The table below contains 11 crystals of four elements, together with their Young's moduli as calculated in SevenNet with SevenNet-l3i5. The column of mean atomic mass requires no calculation, as it is determined by the formula.

```
crystal             Young's modulus (GPa)  mean atomic mass (u)
La2MnCoGe2 (P-4m2)                  49.13                    89
ZrHf4CN4 (R3m)                     333.94                    87
HfVNiSi2 (I-4m2)                   144.75                    69
AlRuBi2O6 (R-3)                    133.01                    64
Mg6BiSbAs2 (Ama2)                   43.68                    63
Mg2Cd2TeS3 (Pmmm)                   69.65                    62
AlGa4As4N (I-4m2)                   72.22                    62
CaYAsS (P4/mmm)                     92.34                    59
Hf2Cr3CN4 (R-3m)                   265.55                    58
YSc2GaN4 (R-3m)                    234.34                    38
Zn6AlGa3O12 (Pm)                   124.69                    37
```

The Young's modulus and the mean atomic mass show no clear relation in this table.